## Crystals of space group P-6m2: calculated density, elastic constant C11, bulk modulus and formation energy

For 12 crystals of space group P-6m2, density, elastic constant C11, bulk modulus and formation energy were computed using PET-OMat-S+D3(BJ) in UPET 0.3.1, and the results are collected below.

\begin{tabular}{lrrrr}
\hline
crystal & density (g/cm³) & C11 (GPa) & bulk modulus (GPa) & formation energy (eV/atom) \\
\hline
InTe & 5.7 & 49.83 & 25 & -0.2864 \\
AlInTe2 & 5.1 & 60.08 & 26 & -0.2737 \\
GaTlSeS & 6.2 & 70.13 & 29 & -0.3529 \\
Sr3Se2S & 4.3 & 75.78 & 45 & -2.1168 \\
GaTlS2 & 5.7 & 77.90 & 32 & -0.4139 \\
GaInSeS & 4.9 & 78.79 & 30 & -0.5499 \\
CsZnAs & 5.0 & 80.24 & 32 & -0.3919 \\
Ga2TeS & 4.8 & 82.46 & 27 & -0.4498 \\
Al2SeS & 3.0 & 97.44 & 32 & -0.7724 \\
WMoTe4 & 9.0 & 127.09 & 51 & -0.1811 \\
MoTeSe & 7.7 & 146.70 & 55 & -0.4589 \\
WMo3S8 & 5.8 & 217.68 & 59 & -0.9964 \\
\hline
\end{tabular}

Sorting by elastic constant C11 puts the crystals roughly, but not strictly, in order of rising bulk modulus. Not every pair fits. Ga2TeS has 82.46 GPa for the elastic constant C11 and Sr3Se2S has 75.78 GPa, but the bulk modulus of Ga2TeS (27 GPa) is lower than that of Sr3Se2S (45 GPa). Of all entries, WMo3S8 has the highest bulk modulus (59 GPa) and InTe the lowest (25 GPa).